## Table of mean nearest-neighbour distance and density of states near the Fermi level for crystals of two elements

The table below lists the mean nearest-neighbour distance and density of states near the Fermi level of 10 crystals of two elements, which I calculated with PBE in GPAW.

| crystal | structure | mean nearest-neighbour distance (Å) | DOS within 0.2 eV of the Fermi level (states/eV per atom) |
|---|---|---|---|
| LuY | WC type | 3.47 | 1.85 |
| Ti3Nb | I4/mmm | 2.82 | 1.67 |
| Ta3Au | Pm-3n | 2.70 | 1.45 |
| CaPt5 | P6/mmm | 2.77 | 0.62 |
| TiAu2 | I4/mmm | 2.83 | 0.59 |
| IrSn2 | fluorite | 2.78 | 0.46 |
| SiSn | P2/c | 2.61 | 0.45 |
| PtSi | Pmma | 2.54 | 0.36 |
| Al5Cu3 | Pmm2 | 2.64 | 0.34 |
| Ge3C | P-4m2 | 2.19 | 0.11 |

LuY has the largest mean nearest-neighbour distance in the table, at 3.47 Å, and Ge3C the smallest mean nearest-neighbour distance, at 2.19 Å. Sorting the table by mean nearest-neighbour distance puts most crystals in a similar order by density of states near the Fermi level, so a larger mean nearest-neighbour distance usually means a higher density of states near the Fermi level. Not every crystal fits. Compared with Ta3Au, TiAu2 has a larger mean nearest-neighbour distance (2.83 Å versus 2.70 Å) but a lower density of states near the Fermi level (0.59 states/eV per atom versus 1.45 states/eV per atom).